Here we look at 13 crystals that contain copper. For each one the table gives Fermi velocity and density of states near the Fermi level, calculated with PW91 using VASP. The crystal structures were relaxed beforehand with PBEsol, a different method from the one used for these values.

| crystal | mean Fermi velocity (×10⁵ m/s) | DOS within 0.2 eV of the Fermi level (states/eV per atom) |
|---|---|---|
| CoCu3 (Cmmm) | 3.499 | 0.662 |
| Al2NiCu (Imm2) | 6.850 | 0.372 |
| Cu3Au (Cu3Au type) | 8.439 | 0.278 |
| ScTiCu2 (Pmm2) | 1.989 | 0.905 |
| ZnCu (R-3m) | 11.730 | 0.268 |
| Al3Cu (C2/m) | 11.102 | 0.347 |
| CoCu (WC type) | 2.987 | 1.064 |
| Ga2Cu (antifluorite) | 12.423 | 0.310 |
| NiCuRu2 (Pmmm) | 3.353 | 1.158 |
| NiCu3 (Cmmm) | 4.888 | 0.507 |
| ScHfCu2 (Pm) | 2.261 | 0.723 |
| TiCuRu2 (P4/mmm) | 3.351 | 1.131 |
| Cu3Ir (Cmmm) | 3.894 | 0.679 |

- Most crystals with a higher Fermi velocity have a lower density of states near the Fermi level. This is a tendency, not a strict rule.
- NiCuRu2 and ScTiCu2 go against this tendency. NiCuRu2 has the higher Fermi velocity of the two (3.353 ×10⁵ m/s and 1.989 ×10⁵ m/s), but its density of states near the Fermi level of 1.158 states/eV per atom is higher than that of ScTiCu2, which is 0.905 states/eV per atom.
- A further exception comes from TiCuRu2 and ScHfCu2. Here TiCuRu2 has a higher Fermi velocity of 3.351 ×10⁵ m/s, while ScHfCu2 has 2.261 ×10⁵ m/s. Even so, the density of states near the Fermi level of TiCuRu2 is higher: 1.131 states/eV per atom against 0.723 states/eV per atom.
- The highest density of states near the Fermi level in this set belongs to NiCuRu2, and the lowest density of states near the Fermi level belongs to ZnCu. Their values are 1.158 states/eV per atom and 0.268 states/eV per atom.